The table lists the minimum optical phonon frequency and Poisson's ratio of 9 crystals that contain nitrogen. We calculate all values with PET-OMat-S in UPET 0.3.1.

| crystal | structure | min. optical phonon at Γ (cm⁻¹) | Poisson's ratio |
|---|---|---|---|
| TiTa3N2 | P3m1 | 52.7 | 0.3320 |
| Mg3Zn3N4 | P2/m | 29.7 | 0.3184 |
| HfTi3NbN5 | I4mm | 92.2 | 0.2802 |
| Hf5TiN6 | P2/m | 102.9 | 0.2647 |
| AlIn4N5 | C2/m | 85.8 | 0.2607 |
| VMoN2 | Imm2 | 287.6 | 0.2560 |
| Hf4CN3 | C2/m | 111.0 | 0.2482 |
| Ti2NbCN2 | I4mm | 172.6 | 0.2438 |
| Ti7C3N4 | I4mm | 120.4 | 0.2236 |

The Poisson's ratio and the minimum optical phonon frequency mostly move in opposite directions: a higher Poisson's ratio usually comes with a lower minimum optical phonon frequency. VMoN2 does not follow this trend. Its Poisson's ratio is higher than that of Ti7C3N4 (0.2560 against 0.2236), but its minimum optical phonon frequency is higher (287.6 cm⁻¹ against 120.4 cm⁻¹).